The table gives calculated values of the change in volume per atom, maximum gap near the Fermi level and distance to the site's neighbours for 7 point defects in crystals that contain phosphorus. The calculations were done in the unnamed code with HSE06.

| crystal | crystal structure | defect | change in volume (%) | max. gap near the Fermi level (eV) | mean distance to neighbours (Å) |
|---|---|---|---|---|---|
| Mg2PN3 | Cmc2_1 | 12.5% As | 1.364 | 4.921 | 1.77 |
| Ga3B4P7 | I-4m2 | 25% Al | 8.618 | 1.022 | 2.30 |
| Mg2InPN4 | Pmn2_1 | Hg-doped, cell of 64 atoms | 0.568 | 1.868 | 2.32 |
| Ga3InP4 | Amm2 | Zn-doped, cell of 32 atoms | -1.668 | 1.853 | 2.36 |
| GaP | zinc blende | As-doped, cell of 32 atoms | 1.395 | 0.938 | 2.51 |
| AlSiP3 | Pnma | Sb-doped, cell of 40 atoms | 1.556 | 0.703 | 2.51 |
| YP5 | P2_1/m | Ca-doped, cell of 36 atoms | 0.439 | 0.483 | 3.03 |

Mg2PN3 with 12.5% As has the largest maximum gap near the Fermi level in the table (4.921 eV), while the smallest maximum gap near the Fermi level belongs to Ca-doped YP5 (0.483 eV). When the crystals are compared, those with a larger distance to the site's neighbours usually show a smaller maximum gap near the Fermi level, though there may be exceptions. Hg-doped Mg2InPN4 and Ga3B4P7 with 25% Al go against this tendency. Hg-doped Mg2InPN4 has the larger distance to the site's neighbours of the two (2.32 Å against 2.30 Å), but its maximum gap near the Fermi level (1.868 eV) is larger than that of Ga3B4P7 with 25% Al (1.022 eV).